# Point defects in crystals that contain germanium, calculated density of states near the Fermi level and change in volume per atom

Calculated with PBE+D3 in CP2K: density of states near the Fermi level and change in volume per atom for 6 point defects in crystals that contain germanium.

```
crystal     crystal structure                      defect  DOS within 0.4 eV of the Fermi level (states/eV per atom)  change in volume (%)
Ge2Se3S                  P3m1  Sb-doped, cell of 24 atoms                                                       0.36                 3.500
MgGePb2N4                 I-4  Ag-doped, cell of 32 atoms                                                       0.27                 1.147
Si3GeC2                 I-4m2  Bi-doped, cell of 30 atoms                                                       0.24                 5.431
Ge2SnPb                  Pmm2                    12.5% In                                                       0.23                -0.497
GePb3C2                  P3m1                     12.5% B                                                       0.20                -0.608
Si3Ge4Sn2C               Imm2                      25% Bi                                                       0.18                 8.050
```

In this set, density of states near the Fermi level does not follow change in volume per atom in any clear way. The density of states near the Fermi level of Sb-doped Ge2Se3S, 0.36 states/eV per atom, is the highest in the table. That of Si3Ge4Sn2C with 25% Bi, 0.18 states/eV per atom, is the lowest.